Calculations with PBE in CP2K gave the elastic constant C33, lattice parameter a and formation energy listed here for 10 crystals of space group R3m that contain tellurium. The mean atomic mass is not a calculated result but follows from the formula.

```json
[
  {"crystal": "HgPbTeSe", "C33 (GPa)": 35, "a (Å)": 4.761, "mean atomic mass (u)": 154, "formation energy (eV/atom)": -0.24},
  {"crystal": "ZnCdTe2", "C33 (GPa)": 74, "a (Å)": 4.528, "mean atomic mass (u)": 108, "formation energy (eV/atom)": -0.44},
  {"crystal": "GaAuTe2", "C33 (GPa)": 67, "a (Å)": 4.545, "mean atomic mass (u)": 130, "formation energy (eV/atom)": -0.17},
  {"crystal": "KScTeS", "C33 (GPa)": 70, "a (Å)": 4.055, "mean atomic mass (u)": 61, "formation energy (eV/atom)": -1.53},
  {"crystal": "CdPbTeSe", "C33 (GPa)": 68, "a (Å)": 4.385, "mean atomic mass (u)": 132, "formation energy (eV/atom)": -0.48},
  {"crystal": "LiYTe2", "C33 (GPa)": 23, "a (Å)": 4.780, "mean atomic mass (u)": 88, "formation energy (eV/atom)": -1.05},
  {"crystal": "CdPbTeS", "C33 (GPa)": 46, "a (Å)": 4.283, "mean atomic mass (u)": 120, "formation energy (eV/atom)": -0.41},
  {"crystal": "ScAuTe2", "C33 (GPa)": 8, "a (Å)": 4.485, "mean atomic mass (u)": 124, "formation energy (eV/atom)": -0.63},
  {"crystal": "CdSnTeS", "C33 (GPa)": 15, "a (Å)": 4.253, "mean atomic mass (u)": 98, "formation energy (eV/atom)": -0.34},
  {"crystal": "KLaTeS", "C33 (GPa)": 45, "a (Å)": 4.490, "mean atomic mass (u)": 84, "formation energy (eV/atom)": -1.70}
]
```

Of all entries, ZnCdTe2 has the highest elastic constant C33 (74 GPa) and ScAuTe2 the lowest (8 GPa). Sorting the crystals by elastic constant C33 reveals no clear pattern in the lattice parameter a.